**Crystals of space group Fmmm: formation energies**

Listed below are 13 crystals of space group Fmmm together with their formation energies, as calculated in GPAW at the PBEsol level. Unlike the other columns, the mean atomic mass is fixed by the formula and was not computed.

| crystal | formation energy (eV/atom) | mean atomic mass (u) |
|---|---|---|
| Nb3Al7Pt2 | -0.35 | 71.48 |
| Sr3CaAs2H2 | -0.87 | 56.85 |
| ZnAlPdPt | -0.76 | 98.47 |
| VW2Si6 | -0.47 | 65.24 |
| SrCa3As2H2 | -0.89 | 44.96 |
| NaAuPb | -0.22 | 142.39 |
| Zr2CN | -1.50 | 52.12 |
| TaW2Si6 | -0.46 | 79.68 |
| HfTi3Si2Ge2 | -0.53 | 65.44 |
| Cs2Rb | -0.01 | 117.10 |
| Cd2SnPb5Te6Se2 | -0.35 | 143.94 |
| NbW2Si6 | -0.49 | 69.90 |
| AlCuIr | -0.06 | 94.25 |

As a general trend, a crystal with a higher formation energy tends to have a higher mean atomic mass too. One case running against this is Nb3Al7Pt2, whose formation energy (-0.35 eV/atom) exceeds that of ZnAlPdPt (-0.76 eV/atom) while its mean atomic mass (71.48 u) is lower than that of ZnAlPdPt (98.47 u).